The 9 crystals of four elements in the table come with their electronic permittivity and elastic constant C11. These are PBEsol results from the unnamed code.

| crystal | structure | electronic relative permittivity | C11 (GPa) |
|---|---|---|---|
| Mg2AlAgTe4 | I-42m | 7.0 | 54 |
| BaNa2SiSe4 | I-42m | 5.1 | 58 |
| AlAgSiS4 | I-4 | 5.7 | 62 |
| Li2CuPS4 | I-4 | 5.9 | 69 |
| Mg2GeSnP4 | I-4 | 9.6 | 93 |
| AlGa2In2P5 | I-4m2 | 10.4 | 141 |
| La2HS2F | P-6m2 | 6.8 | 183 |
| Rb2KTa3O9 | P3m1 | 5.5 | 281 |
| Ba2SrTi3O9 | P-3m1 | 6.6 | 341 |

Of all entries, AlGa2In2P5 has the highest electronic permittivity, 10.4. BaNa2SiSe4 has the lowest one, 5.1. Sorting by electronic permittivity does not bring any clear order into the elastic constant C11.